Below are 13 crystals that contain sulfur. We calculated their band gap, mean nearest-neighbour distance, density and formation energy with PBEsol, using Quantum ESPRESSO.

```
crystal,band gap (eV),mean nearest-neighbour distance (Å),density (g/cm³),formation energy (eV/atom)
Ca4TeS3 (Pm-3m),1.850,2.9139,3.2,-1.99
KScS2 (R-3m),1.626,2.7170,2.8,-1.82
Ba2Ca2BiSbS (I4mm),0.419,2.9882,4.9,-1.38
ScInS2 (R3m),0.000,2.6909,4.3,-1.35
Mg3CdSeS3 (P3m1),2.042,2.4656,3.1,-1.17
Zn6SeSO4 (P-3m1),0.000,2.2348,6.5,-0.90
HfSnS4 (Cmmm),0.000,2.4997,5.2,-0.89
MgCdHgS3 (P3m1),0.652,2.4905,5.0,-0.74
ZnCd4Se2S3 (Imm2),0.655,2.4708,5.2,-0.62
ZnFe2S4 (spinel),0.000,2.2572,4.7,-0.55
Sn4TeSeS6 (R3m),0.162,2.6160,4.9,-0.37
Pt4TeS3 (I-42m),0.267,2.3488,10.3,-0.28
Hg6TeSe2S3 (Cm),0.000,2.5890,7.8,-0.16
```

Ca4TeS3 has the lowest formation energy of all entries. Hg6TeSe2S3 has the highest formation energy. Crystals with a higher formation energy tend to have a higher density as well. Not all crystals follow it. Sn4TeSeS6 has a higher formation energy than Zn6SeSO4, -0.37 eV/atom versus -0.90 eV/atom. Its density, however, is lower: 4.9 g/cm³ versus 6.5 g/cm³.